Here we have 7 crystals of space group R-3c that contain oxygen, and the table gives their band gap, maximum atomic spin moment and volume per atom as we calculate them with PBEsol in VASP 6.6.1. One column is not a calculated result: the mean atomic mass, which we read off the formula. Whether all of these crystals can be made is something these calculations do not show. A few exist only on paper.

| crystal | mean atomic mass (u) | band gap (eV) | max. spin moment of an atom (μB) | volume per atom (Å³) |
|---|---|---|---|---|
| InFeO3 | 44 | 0.00 | 2.193 | 10.183 |
| Sr3LiRuO6 | 42 | 0.28 | 1.883 | 13.318 |
| Ca3LiRuO6 | 29 | 0.17 | 1.871 | 11.767 |
| Ba3LiRuO6 | 56 | 0.36 | 1.865 | 15.075 |
| Ca3TiNiO6 | 29 | 0.95 | 1.453 | 11.686 |
| NiAsO3 | 36 | 0.00 | 1.207 | 10.634 |
| YNiO3 | 39 | 0.00 | 0.226 | 10.160 |

Volume per atom and band gap tend to move together here: a larger volume per atom usually comes with a larger band gap. One exception shows up with Sr3LiRuO6 and Ca3TiNiO6: Sr3LiRuO6 has the larger volume per atom (13.318 Å³ against 11.686 Å³), and still its band gap is smaller, 0.28 eV against 0.95 eV.

Ca3LiRuO6 and Ca3TiNiO6 have almost the same volume per atom, 11.767 Å³ and 11.686 Å³, but their band gap differs clearly: 0.17 eV against 0.95 eV. Ca3LiRuO6 0.17 eV, Sr3LiRuO6 0.28 eV, Ba3LiRuO6 0.36 eV: we swap one element for the next one down its group, and the band gap goes up at every step.